Calculated transverse speed of sound and volume per atom of crystals that contain tin

The table lists the transverse speed of sound and volume per atom of 11 crystals that contain tin, calculated with PET-OMat-S+D3(BJ) in UPET.

```
crystal             transverse speed of sound (km/s)  volume per atom (Å³)
MgSn2I3Br3 (P-31m)                               1.5                 34.46
Sn3N4 (P6_3/m)                                   1.9                 16.78
Mg3Si2SnN6 (P31m)                                4.4                 11.70
Ge2SnN4 (P2_1/m)                                 3.3                 13.87
MgSn2I3Br3 (P31m)                                1.4                 34.61
SnSO (P2_13)                                     1.9                 15.83
K8SnPbI12 (P2/m)                                 1.3                 40.27
Li2WSnO6 (R3)                                    3.6                 10.60
Si4GeSnN8 (Pm)                                   4.3                 11.71
Hf2AgIrSn2 (R3m)                                 2.1                 21.43
SiSn3C4 (P-43m)                                  4.0                 14.39
```

Crystals with a higher transverse speed of sound mostly have a smaller volume per atom. Compare Si4GeSnN8 and Li2WSnO6: Si4GeSnN8 has the higher transverse speed of sound (4.3 km/s, 3.6 km/s), but the larger volume per atom (11.71 Å³, 10.60 Å³).